For 12 single layers, the electron affinity and minimum direct gap were calculated in VASP at the r2SCAN level and are listed below. Relaxation of the crystal structures had been carried out with PBE beforehand.

| crystal | electron affinity (eV) | minimum direct gap (eV) |
|---|---|---|
| HfSnSeS3 | 6.2 | 0.53 |
| GeSnS4 | 5.6 | 1.46 |
| Bi2Se3 | 5.1 | 1.54 |
| ZrSeS | 5.2 | 1.67 |
| SnBrN | 4.9 | 1.80 |
| ZrBrN | 4.6 | 2.21 |
| CdSnBr6 | 5.2 | 2.43 |
| MgSnBr6 | 5.2 | 2.50 |
| HfBrN | 3.9 | 2.53 |
| BiSbI6 | 4.0 | 2.69 |
| ScCl3 | 4.2 | 4.43 |
| Mg2Br3Cl | 2.1 | 5.71 |

Electron affinity ranges from 2.1 eV for Mg2Br3Cl up to 6.2 eV for HfSnSeS3. By and large, electron affinity decreases as minimum direct gap increases across these crystals. Compare MgSnBr6 with SnBrN. The minimum direct gap of MgSnBr6 is larger (2.50 eV against 1.80 eV), yet its electron affinity (5.2 eV) is larger than that of SnBrN (4.9 eV). Averaged over the 3 crystals that contain sulfur, the electron affinity is 5.7 eV, against 4.4 eV for the rest.